We ran MACE-MPA-0 calculations in MACE on 9 crystals that contain aluminium, and the table shows the resulting longitudinal speed of sound and bulk modulus. The mean atomic mass is included for reference and is fixed by the formula, not by any calculation.

```
crystal               longitudinal speed of sound (km/s)  mean atomic mass (u)  bulk modulus (GPa)
AlCoGe (Imma)                                       5.46                 52.85              126.53
TiNbAl2 (Cmmm)                                      6.91                 48.68              152.80
TaAlN2 (P-3m1)                                      6.84                 58.99              266.82
Ba4AlGa3Si4H4 (P3m1)                                4.57                 56.37               49.37
ScAl2InSe6 (R3)                                     4.33                 68.76               60.56
La2AlGaO6 (C2/m)                                    6.22                 47.05              178.29
SrZrAl2O6 (P4/mmm)                                  8.11                 32.88              181.88
ZnAl3GaCdO8 (R3m)                                   7.17                 32.60              168.60
Al3In3WO12 (R3)                                     5.56                 42.17              154.21
```

Of all the crystals in the table, TaAlN2 has the highest bulk modulus at 266.82 GPa, while Ba4AlGa3Si4H4 has the lowest at 49.37 GPa. Sorting the table by bulk modulus shows the longitudinal speed of sound mostly rising with it, so crystals with a higher bulk modulus usually have a higher longitudinal speed of sound. TaAlN2 and ZnAl3GaCdO8 break the pattern: TaAlN2 has the higher bulk modulus of the two (266.82 GPa versus 168.60 GPa), and still its longitudinal speed of sound (6.84 km/s) is lower than that of ZnAl3GaCdO8 (7.17 km/s). A further exception is found in La2AlGaO6 and TiNbAl2, where La2AlGaO6 has the higher bulk modulus of the two (178.29 GPa versus 152.80 GPa) while its longitudinal speed of sound (6.22 km/s) is lower than that of TiNbAl2 (6.91 km/s).